## The work function and density of states near the Fermi level of films with (010) faces

The table below lists the work function and density of states near the Fermi level of 11 films with (010) faces. All values were calculated with LDA in PySCF 2.15.1. Keep in mind that the structures were first relaxed with PBE, and only then were the values calculated with another method.

| crystal | crystal structure | film | work function (eV) | DOS within 0.2 eV of the Fermi level (states/eV per atom) |
|---|---|---|---|---|
| WP2(010) | Cmc2_1 | 5.6 Å | 5.388 | 0.782 |
| Nb2AsP(010) | Imm2 | 6.9 Å | 4.945 | 0.600 |
| CdHg(010) | – | 11 Å, Cd at the surface | 4.193 | 0.297 |
| Ca4CdAgSi2(010) | – | 8 Å, Cd at the surface | 3.020 | 0.608 |
| Hg(010) | – | 11 Å, Hg at the surface | 4.607 | 0.170 |
| ZnHg(010) | – | 11 Å, Zn at the surface | 4.477 | 0.253 |
| Ca4AgHgSi2(010) | – | 8 Å, Hg at the surface | 3.080 | 0.625 |
| NbMoAs2(010) | P2_1/m | 6.9 Å | 4.600 | 0.665 |
| MoAsP(010) | Cmc2_1 | 11.6 Å | 4.921 | 0.358 |
| Ca2AgSi(010) | – | 8 Å, Ag at the surface | 3.115 | 0.595 |
| Ca4AgAuSi2(010) | – | 8 Å, Au at the surface | 3.033 | 0.491 |

For this set of crystals, there is no clear link between the density of states near the Fermi level and the work function. The density of states near the Fermi level is almost equal for Nb2AsP(010) (0.600 states/eV per atom) and Ca4CdAgSi2(010) (0.608 states/eV per atom). Their work function, however, differs clearly, with 4.945 eV for Nb2AsP(010) and 3.020 eV for Ca4CdAgSi2(010). Of all the crystals in the table, WP2(010) has the highest density of states near the Fermi level, 0.782 states/eV per atom, and Hg(010) has the lowest, 0.170 states/eV per atom. We can split the table into two groups: 4 crystals that contain mercury, with a mean density of states near the Fermi level of 0.336 states/eV per atom, and the rest, with a mean of 0.586 states/eV per atom.